For each of 13 crystals that contain rhodium, the following table gives the volume per atom, density of states near the Fermi level and basal-plane product of resistivity and mean free path as calculated with PBEsol in VASP.

```json
[
  {"crystal": "Pt2Rh (CdI2 type)", "volume per atom (Å³)": 14.5, "DOS within 0.2 eV of the Fermi level (states/eV per atom)": 1.8, "basal-plane product of resistivity and mean free path (×10⁻¹⁶ Ω m²)": 3.5},
  {"crystal": "NiRh2Ru (P3m1)", "volume per atom (Å³)": 12.8, "DOS within 0.2 eV of the Fermi level (states/eV per atom)": 1.4, "basal-plane product of resistivity and mean free path (×10⁻¹⁶ Ω m²)": 4.9},
  {"crystal": "CuRh3 (P-6m2)", "volume per atom (Å³)": 13.1, "DOS within 0.2 eV of the Fermi level (states/eV per atom)": 1.4, "basal-plane product of resistivity and mean free path (×10⁻¹⁶ Ω m²)": 5.1},
  {"crystal": "AgRh2Ru (P3m1)", "volume per atom (Å³)": 14.2, "DOS within 0.2 eV of the Fermi level (states/eV per atom)": 1.3, "basal-plane product of resistivity and mean free path (×10⁻¹⁶ Ω m²)": 5.4},
  {"crystal": "Ni2RhMo (P3m1)", "volume per atom (Å³)": 12.6, "DOS within 0.2 eV of the Fermi level (states/eV per atom)": 1.3, "basal-plane product of resistivity and mean free path (×10⁻¹⁶ Ω m²)": 6.0},
  {"crystal": "Co2Rh (CdI2 type)", "volume per atom (Å³)": 11.7, "DOS within 0.2 eV of the Fermi level (states/eV per atom)": 1.3, "basal-plane product of resistivity and mean free path (×10⁻¹⁶ Ω m²)": 4.8},
  {"crystal": "Rh3Mo (P-6m2)", "volume per atom (Å³)": 13.9, "DOS within 0.2 eV of the Fermi level (states/eV per atom)": 1.1, "basal-plane product of resistivity and mean free path (×10⁻¹⁶ Ω m²)": 5.2},
  {"crystal": "TaRhW2 (P4/mmm)", "volume per atom (Å³)": 15.7, "DOS within 0.2 eV of the Fermi level (states/eV per atom)": 1.0, "basal-plane product of resistivity and mean free path (×10⁻¹⁶ Ω m²)": 6.3},
  {"crystal": "RhRu5 (P-6m2)", "volume per atom (Å³)": 13.3, "DOS within 0.2 eV of the Fermi level (states/eV per atom)": 0.9, "basal-plane product of resistivity and mean free path (×10⁻¹⁶ Ω m²)": 4.8},
  {"crystal": "RhRu5 (R32)", "volume per atom (Å³)": 13.3, "DOS within 0.2 eV of the Fermi level (states/eV per atom)": 0.9, "basal-plane product of resistivity and mean free path (×10⁻¹⁶ Ω m²)": 6.7},
  {"crystal": "NbRh (P4/mmm)", "volume per atom (Å³)": 15.3, "DOS within 0.2 eV of the Fermi level (states/eV per atom)": 0.8, "basal-plane product of resistivity and mean free path (×10⁻¹⁶ Ω m²)": 5.7},
  {"crystal": "Al3NiRh2 (P4/mmm)", "volume per atom (Å³)": 12.7, "DOS within 0.2 eV of the Fermi level (states/eV per atom)": 0.4, "basal-plane product of resistivity and mean free path (×10⁻¹⁶ Ω m²)": 13.2},
  {"crystal": "Al3Rh2Ru (P4/mmm)", "volume per atom (Å³)": 13.1, "DOS within 0.2 eV of the Fermi level (states/eV per atom)": 0.3, "basal-plane product of resistivity and mean free path (×10⁻¹⁶ Ω m²)": 14.1}
]
```

Among these crystals, Al3Rh2Ru has the largest basal-plane product of resistivity and mean free path, 14.1 ×10⁻¹⁶ Ω m², and Pt2Rh the smallest basal-plane product of resistivity and mean free path, 3.5 ×10⁻¹⁶ Ω m². There is a general tendency for the density of states near the Fermi level to be lower where the basal-plane product of resistivity and mean free path is larger. One deviation concerns AgRh2Ru and RhRu5 (P-6m2), where the basal-plane product of resistivity and mean free path is larger for AgRh2Ru (5.4 ×10⁻¹⁶ Ω m², compared with 4.8 ×10⁻¹⁶ Ω m² for RhRu5 (P-6m2)) but the density of states near the Fermi level of AgRh2Ru (1.3 states/eV per atom) is higher than that of RhRu5 (P-6m2) (0.9 states/eV per atom).